### Results for crystals of space group P-4m2: band gaps

Below are 7 crystals of space group P-4m2. Their band gaps come from PBE0@PBE calculations run in GPAW 26.7.0. All structures used here come from an earlier relaxation with LDA. The mean atomic mass needs no calculation of the crystal. It is fixed by the chemical formula.

| crystal | mean atomic mass (u) | band gap (eV) |
|---|---|---|
| Al2AsP | 39.96 | 2.499 |
| YNbO4 | 40.97 | 4.471 |
| LaNbO4 | 49.30 | 4.140 |
| LuNbO4 | 55.31 | 4.641 |
| YTaO4 | 55.64 | 5.052 |
| LaTaO4 | 63.98 | 4.588 |
| LuTaO4 | 69.99 | 5.230 |

Crystals with a larger band gap mostly have a higher mean atomic mass as well, though not in every case. This does not hold for YNbO4 against LaNbO4. With 4.471 eV its band gap is larger than the 4.140 eV of LaNbO4, but its mean atomic mass is lower: 40.97 u compared with 49.30 u. The largest band gap in the set belongs to LuTaO4 at 5.230 eV, the smallest to Al2AsP at 2.499 eV.